The table below lists the density, volume per atom and band gap of 12 crystals of three elements, all calculated with rSCAN in VASP.

```
crystal         structure  density (g/cm³)  volume per atom (Å³)  band gap (eV)
Ni2AuSn           Heusler             12.5                14.403            0.0
TaNbRu2            P4/mmm             12.5                15.852            0.0
Fe2CoNi            P4/mmm              8.4                11.352            0.0
GeSn3O8                P2              6.9                11.129            2.0
TaO2F              P4/mmm              6.4                15.128            2.0
LiPtF6                R-3              5.6                11.624            0.0
InAgSe2             I-42d              5.6                28.014            0.4
In4As3P              Amm2              5.3                27.752            0.2
SrZrO3   cubic perovskite              5.3                14.238            3.9
ZnAl2O4            spinel              4.6                 9.378            4.8
K2PtBr6            P4/mnc              4.5                30.707            1.6
ScHO2                Pnma              3.3                 9.833            5.2
```

On the whole, the band gap decreases as the density increases. Check GeSn3O8 and In4As3P for yourself. GeSn3O8 has the higher density (6.9 g/cm³, against 5.3 g/cm³ for In4As3P), yet its band gap (2.0 eV) is larger than that of In4As3P (0.2 eV). Likewise, SrZrO3 and K2PtBr6 do not follow the tendency. For SrZrO3 we find a density of 5.3 g/cm³ and a band gap of 3.9 eV, for K2PtBr6 a density of 4.5 g/cm³ and a band gap of 1.6 eV. So SrZrO3 has the higher density, while its band gap is larger.